### Computed outward shift of the neighbours, defect formation energy and maximum shift of a host atom for point defects in crystals that contain oxygen

Below are the outward shift of the neighbours, defect formation energy and maximum shift of a host atom for 10 point defects in crystals that contain oxygen. I computed every value with MACE-MPA-0 in MACE 0.3.16.

```
crystal     crystal structure                                             defect  mean outward shift of neighbours (Å)  defect formation energy (eV)  max. shift of a host atom (Å)
SiGeO4                P-42_1m                Si-on-Ge antisite, cell of 24 atoms                                -0.071                        -2.826                           0.09
HfSi3O8                  C2/m  Hf-on-Si antisite (site 1 of 2), cell of 24 atoms                                 0.168                        -1.190                           0.25
ZrHfO4                 Pmn2_1                Hf-on-Zr antisite, cell of 24 atoms                                -0.024                        -0.701                           0.03
Zr3HfO8                  Amm2  Hf-on-Zr antisite (site 2 of 2), cell of 24 atoms                                -0.034                        -0.590                           0.04
Sr2Ca2Sb2O               Imm2        Sr vacancy (10-fold site), cell of 34 atoms                                 0.050                         2.723                           0.37
MgZnCdO3                   Cm         Cd vacancy (site 1 of 2), cell of 35 atoms                                 0.092                         3.418                           0.29
Be5SO4                    R3m         Be vacancy (site 4 of 5), cell of 39 atoms                                 0.149                         3.860                           0.15
K4IrO4                   I4/m                       Ir vacancy, cell of 35 atoms                                 0.780                         5.294                           0.79
MgGa2O4                  Imma                       Mg vacancy, cell of 27 atoms                                 0.086                         8.468                           0.10
HfSnO4                P-42_1m                       Sn vacancy, cell of 47 atoms                                 0.160                        10.424                           0.24
```

On the whole the outward shift of the neighbours goes up with the maximum shift of a host atom, with some exceptions. One exception is the Sr vacancy in Sr2Ca2Sb2O: its maximum shift of a host atom is larger than that of the Be vacancy in Be5SO4 (0.37 Å against 0.15 Å), yet its outward shift of the neighbours is smaller (0.050 Å against 0.149 Å).

The Si-on-Ge antisite in SiGeO4 and the Hf-on-Zr antisite in ZrHfO4 likewise do not fit. I get a larger maximum shift of a host atom for the Si-on-Ge antisite in SiGeO4 (0.09 Å) than for the Hf-on-Zr antisite in ZrHfO4 (0.03 Å), and still the outward shift of the neighbours of the Si-on-Ge antisite in SiGeO4 (-0.071 Å) is smaller than that of the Hf-on-Zr antisite in ZrHfO4 (-0.024 Å). The maximum shift of a host atom of the Ir vacancy in K4IrO4, 0.79 Å, is the largest maximum shift of a host atom here, while that of the Hf-on-Zr antisite in ZrHfO4, 0.03 Å, is the smallest maximum shift of a host atom. These are neutral defects, and their energies assume atoms are exchanged with the pure elements.